This table gathers calculated mean nearest-neighbour distance, elastic constant C13 and bulk modulus for 8 crystals of space group R3m. The calculations were done in UPET with PET-OMat-S.

| crystal | mean nearest-neighbour distance (Å) | C13 (GPa) | bulk modulus (GPa) |
|---|---|---|---|
| Si3Ge2Sn5 | 2.5943 | 28.7 | 45.5 |
| HfGe2Sn | 2.6706 | 46.0 | 52.3 |
| CdNiS2 | 2.3003 | 50.1 | 65.6 |
| Ni3Ag4Rh | 2.6435 | 84.2 | 135.1 |
| Co7W3Mo3 | 2.4857 | 129.2 | 235.8 |
| Ti6VC2N5 | 2.1177 | 164.9 | 264.6 |
| TaAlW5Mo | 2.7228 | 165.7 | 247.3 |
| Zr2Ti2VN5 | 2.1694 | 175.0 | 248.6 |

Of the crystals in the table, Zr2Ti2VN5 has the highest elastic constant C13, at 175.0 GPa, and Si3Ge2Sn5 has the lowest elastic constant C13, at 28.7 GPa. On the whole, the elastic constant C13 goes up with the bulk modulus: where the bulk modulus is higher, the elastic constant C13 tends to be higher too. Ti6VC2N5 and TaAlW5Mo go against this. Although Ti6VC2N5 has the higher bulk modulus of the two, 264.6 GPa against 247.3 GPa, its elastic constant C13 is lower, 164.9 GPa against 165.7 GPa.